Computed volume per atom, longitudinal speed of sound, Poisson's ratio and Debye temperature for a set of crystals that contain iron

This section reports the volume per atom, longitudinal speed of sound, Poisson's ratio and Debye temperature of 6 crystals that contain iron. The values were calculated with UPET, using PET-OMat-S.

\begin{tabular}{lrrrrr}
\hline
crystal & structure & volume per atom (Å³) & longitudinal speed of sound (km/s) & Poisson's ratio & elastic Debye temperature (K) \\
\hline
FePdPt2 & Pmmm & 14.221 & 3.494 & 0.06 & 320.0 \\
Fe2Ni2PdPt3 & Pmm2 & 13.638 & 4.223 & 0.25 & 336.4 \\
BaFeCuAs2 & I-4m2 & 21.139 & 3.640 & 0.26 & 248.9 \\
Sr3CdFe2O6 & C2/m & 14.903 & 5.254 & 0.27 & 396.3 \\
Fe2CoNiB2 & Fmm2 & 8.841 & 6.963 & 0.29 & 612.5 \\
Fe6CoNi & P4/mmm & 11.532 & 5.707 & 0.30 & 451.4 \\
\hline
\end{tabular}

When the crystals are compared in pairs, the one with the higher Poisson's ratio usually also has the higher longitudinal speed of sound. A counterexample is BaFeCuAs2, whose Poisson's ratio (0.26) is higher than that of Fe2Ni2PdPt3 (0.25) but whose longitudinal speed of sound (3.640 km/s) is lower than the value for Fe2Ni2PdPt3 (4.223 km/s).